### Selenium-doped crystals that contain sulfur and their distance to the site's neighbours, change in volume per atom and substitution energy

We have now calculated the distance to the site's neighbours, change in volume per atom and substitution energy for 12 selenium-doped crystals that contain sulfur, using PBE+D3(BJ) in VASP, and the results are collected in the table.

```
crystal    crystal structure                      defect  mean distance to neighbours (Å)  change in volume (%)  substitution energy (eV)
TaMoS4                  Pmmn  Se-doped, cell of 24 atoms                            2.562                   1.0                       0.6
NbWS4                  P-6m2  Se-doped, cell of 24 atoms                            2.575                   1.0                       0.6
TaS2               CdI2 type  Se-doped, cell of 27 atoms                            2.589                   0.9                       0.6
ZrS2               CdI2 type  Se-doped, cell of 27 atoms                            2.684                   0.8                       0.5
ZrMoS4                 P-6m2  Se-doped, cell of 24 atoms                            2.566                   0.8                       0.3
BiSBr                   Pnma  Se-doped, cell of 24 atoms                            2.803                   1.2                       0.2
Bi4Te3S3                 R3m  Se-doped, cell of 30 atoms                            3.046                   0.6                       0.2
Sb2S3                   R-3m  Se-doped, cell of 35 atoms                            2.786                   0.6                       0.1
Hg3TeS2                   C2  Se-doped, cell of 24 atoms                            2.548                   0.7                       0.1
TiPtTe3S                  Pm  Se-doped, cell of 24 atoms                            2.595                  -1.2                      -0.1
BiSb3Te5S                R3m  Se-doped, cell of 40 atoms                            2.831                  -0.6                      -0.2
TiWTe2S2               P-6m2  Se-doped, cell of 24 atoms                            2.498                  -0.3                      -0.9
```

- The mean substitution energy is -0.2 eV among the 5 crystals that contain tellurium and 0.4 eV among those that don't.
- Where the substitution energy is higher, the change in volume per atom is usually larger too.
- Se-doped TaS2 and Se-doped BiSBr go against this. The substitution energy of Se-doped TaS2 is higher (0.6 eV versus 0.2 eV), but its change in volume per atom, 0.9 %, is smaller than the 1.2 % of Se-doped BiSBr.

Defects are taken as neutral throughout, and atoms are exchanged with the pure elements when computing their energies.